Reading a table of crystals that contain carbon: formation energies

Consider the following 11 crystals that contain carbon. Their formation energies were calculated using Quantum ESPRESSO 7.5 at the PBEsol level, and the results are given in the table. The mean atomic mass is simply worked out from the formula, and so stands apart from the calculated values.

```
crystal,formation energy (eV/atom),mean atomic mass (u)
Al2CO (I-42d),-1.25,20.49
TiCrAlC (P-6m2),-0.48,34.71
Ga5C3N (P6_3mc),0.29,44.30
ZrTa3Si4C8 (I-4m2),0.17,52.66
Zr3HfCN3 (R3m),-1.73,63.27
Zr2TaC3 (I4/mmm),-0.87,66.57
SiGe3Sn3C (P3m1),0.53,76.76
Hf3TiC4 (Pm-3m),-0.95,78.92
Hf4CrCN4 (R3m),-1.50,83.40
HfW5CN5 (P3m1),-0.23,98.31
Ta4CN2 (I-4m2),-0.95,109.12
```

The formation energy is highest for SiGe3Sn3C (0.53 eV/atom) and lowest for Zr3HfCN3 (−1.73 eV/atom). The formation energy does not follow the mean atomic mass in any obvious way here. Averaged over the 4 crystals that contain hafnium, the formation energy comes to −1.10 eV/atom, compared with −0.37 eV/atom for the rest.